Films with (10-10) faces compared by minimum direct gap, ionisation energy and electron affinity

This entry collects calculated values of the minimum direct gap, ionisation energy and electron affinity for 13 films with (10-10) faces. All calculations were carried out in VASP at the HSE06 level. Relaxation of the crystal structures had been carried out beforehand with PBE.

```
crystal            crystal structure                   film  minimum direct gap (eV)  ionisation energy (eV)  electron affinity (eV)
InN(10-10)                  wurtzite                  9.3 Å                     0.99                   5.705                    4.72
PbS(10-10)                    P6_3mc                  7.1 Å                     1.49                   5.405                    3.92
SnPb2Te2Se(10-10)              P-3m1                 15.7 Å                     0.94                   4.709                    3.83
LaCuO2(10-10)                   R-3m                  6.7 Å                     1.31                   5.107                    3.80
Mg2TeS(10-10)                      –  7 Å, S at the surface                     2.20                   5.903                    3.70
Si(10-10)                        R-3        8.9 Å, H-capped                     1.78                   5.047                    3.64
AlP(10-10)                  wurtzite                 16.8 Å                     2.69                   6.144                    3.59
CdS(10-10)                    P6_3mc                  3.6 Å                     2.88                   6.369                    3.49
ScAlN2(10-10)                   R-3m                  5.3 Å                     1.74                   5.063                    3.40
MgZnSe2(10-10)                P6_3mc                  3.6 Å                     3.53                   6.644                    3.12
ScAl3O6(10-10)                 P-3m1                  5.4 Å                     4.63                   7.555                    2.92
AlN(10-10)                  wurtzite                 10.8 Å                     3.90                   6.462                    2.65
SiC(10-10)                    P6_3mc       10.7 Å, H-capped                     3.56                   5.611                    2.05
```

Of all entries, the minimum direct gap is largest for ScAl3O6(10-10) and smallest for SnPb2Te2Se(10-10), the values being 4.63 eV and 0.94 eV respectively. A tendency can be seen for the electron affinity to be smaller in those crystals whose minimum direct gap is larger.

One departure from this pattern concerns Mg2TeS(10-10) and ScAlN2(10-10). The minimum direct gap of Mg2TeS(10-10) is larger (2.20 eV against 1.74 eV), while its electron affinity is larger (3.70 eV against 3.40 eV). A mean minimum direct gap of 3.24 eV is found for the 4 entries that contain aluminium, compared with 2.08 eV for the rest of the table.